Computed elastic constant C12, Young's modulus and Drude plasma energy for crystals that contain hafnium

Here you'll find 11 crystals that contain hafnium. For each, the elastic constant C12, Young's modulus and Drude plasma energy were calculated with PBEsol in the unnamed plane-wave code.

```
crystal   structure  C12 (GPa)  Young's modulus (GPa)  Drude plasma energy (eV)
YHfN2          R-3m        109                  397.1                      6.42
ZrHfAsC      P4/mmm        148                  265.6                      5.54
Zr2HfC2N       P3m1        124                  450.6                      5.21
HfMo2C3       P-3m1        168                  387.2                      4.87
HfNbGe2      P4/mmm        165                  144.4                      4.32
HfMoSi         P3m1        101                  122.1                      4.25
Hf2Al3Ir       R-3m         92                  247.7                      3.94
HfC       rock salt        103                  458.4                      3.56
HfNbCN         P3m1        172                  415.9                      3.38
HfRu2Ge      P4/mmm        180                  207.2                      3.27
ZrHfC2       P4/mmm        148                  430.9                      3.25
```

Knowing the Drude plasma energy of a crystal here doesn't tell you much about its elastic constant C12. At 6.42 eV, the Drude plasma energy of YHfN2 is the highest Drude plasma energy here. The lowest Drude plasma energy is that of ZrHfC2, at 3.25 eV.